Calculated change in volume per atom and substitution energy of tantalum-doped crystals

The table below lists the change in volume per atom and substitution energy of 10 tantalum-doped crystals, all calculated with PBE in the unnamed plane-wave code.

```
crystal     crystal structure                      defect  change in volume (%)  substitution energy (eV)
WMoSi4                     P2  Ta-doped, cell of 36 atoms                   0.6                    -0.573
W2Mo5                    C2/m  Ta-doped, cell of 28 atoms                   0.4                    -0.535
Ca2NbBiO6                Amm2  Ta-doped, cell of 40 atoms                   0.1                    -0.405
TiNbAl2Ru4               R-3m  Ta-doped, cell of 32 atoms                   0.0                    -0.295
NbN                 NiAs type  Ta-doped, cell of 36 atoms                   0.0                     0.118
Ti3WC4                   R-3m  Ta-doped, cell of 32 atoms                   0.7                     0.158
Ti                        hcp  Ta-doped, cell of 36 atoms                   0.2                     0.346
Zr2Ni                  I4/mcm  Ta-doped, cell of 24 atoms                  -1.1                     0.352
TiNbSiGe                   Cm  Ta-doped, cell of 32 atoms                   1.1                     0.713
HfOs2                P6_3/mmc  Ta-doped, cell of 36 atoms                  -0.4                     0.910
```

Of the crystals in the table, Ta-doped TiNbSiGe has the largest change in volume per atom, 1.1 %, and Ta-doped Zr2Ni the smallest, -1.1 %. In this table, the substitution energy and the change in volume per atom show no clear relation. Look at Ta-doped Ti (substitution energy 0.346 eV, change in volume per atom 0.2 %) and Ta-doped Zr2Ni (substitution energy 0.352 eV, change in volume per atom -1.1 %): close in the one, clearly apart in the other. All defects here are neutral. Their energies refer to atoms exchanged with the pure elements.